I used Quantum ESPRESSO with PBE to calculate the net spin moments per atom of 15 crystals that contain cobalt. The table collects the results. All calculations start from structures that I relaxed earlier with PBEsol. No calculation was needed for the mean atomic mass, since the formula fixes it.

| crystal | structure | mean atomic mass (u) | net moment per atom (μB) |
|---|---|---|---|
| Zn2CoO3 | Imm2 | 39.6 | 0.00 |
| Co2W | P-3m1 | 100.6 | 0.78 |
| CoNi2Pd2 | R3m | 77.8 | 0.75 |
| CoNi2Pt2 | R3m | 113.3 | 0.75 |
| FeCoSn2 | P6/mmm | 88.0 | 0.43 |
| CoW6Mo | P-6m2 | 157.2 | 0.12 |
| TiCo6Si3Ge3 | P6mm | 54.1 | 0.00 |
| FeCo2Ni | P4/mmm | 58.1 | 1.62 |
| CoRuSn2 | P6/mmm | 99.4 | 0.22 |
| CoNi2Cu | P3m1 | 60.0 | 0.70 |
| CoPt | P4/mmm | 127.0 | 1.14 |
| CoNi2PdPt | Pm | 95.6 | 0.74 |
| Ti2CoNiO6 | R3 | 30.9 | 0.50 |
| NbCoSb | half-Heusler | 91.2 | 0.54 |
| FeCoO2 | P-3m1 | 36.7 | 1.72 |

Sorting the crystals by mean atomic mass does not bring their net spin moment per atom into any recognisable order. Separating out the 3 crystals that contain iron gives a mean net spin moment per atom of 1.26 μB for them and 0.52 μB for the rest.

I cannot tell from these calculations whether every crystal listed here can be made. Some are known only on paper.